The longitudinal speed of sound, transverse speed of sound and shear modulus reported here for 13 crystals of space group Pmc2_1 are calculated values. They were obtained with UPET 0.3.1, using PET-OMAD-S.

| crystal | longitudinal speed of sound (km/s) | transverse speed of sound (km/s) | shear modulus (GPa) |
|---|---|---|---|
| ZrHfIn2 | 4.2 | 2.24 | 46.93 |
| Zn3MoN4 | 5.6 | 2.91 | 49.52 |
| PdPtGe2 | 4.3 | 2.09 | 50.67 |
| Pd2SiGe | 5.0 | 2.48 | 52.87 |
| PdPtSi2 | 5.0 | 2.45 | 59.79 |
| Pt4Si3Ge | 4.5 | 2.17 | 60.44 |
| TiVGa5 | 5.3 | 3.10 | 66.20 |
| InAlN2 | 6.9 | 3.72 | 76.30 |
| NbPt2Si3 | 5.4 | 2.91 | 88.39 |
| VPt2Si3 | 5.5 | 2.99 | 92.34 |
| Hf2SiC | 5.3 | 2.94 | 102.72 |
| Zr2SiC | 7.0 | 4.08 | 107.39 |
| Nb3BC | 7.3 | 4.31 | 155.38 |

Where the longitudinal speed of sound is higher, the transverse speed of sound is mostly higher too. This trend is not followed by Zn3MoN4 and TiVGa5. For Zn3MoN4, the longitudinal speed of sound is 5.6 km/s and the transverse speed of sound is 2.91 km/s, while for TiVGa5 they are 5.3 km/s and 3.10 km/s. Thus the longitudinal speed of sound of Zn3MoN4 is higher, but its transverse speed of sound is lower.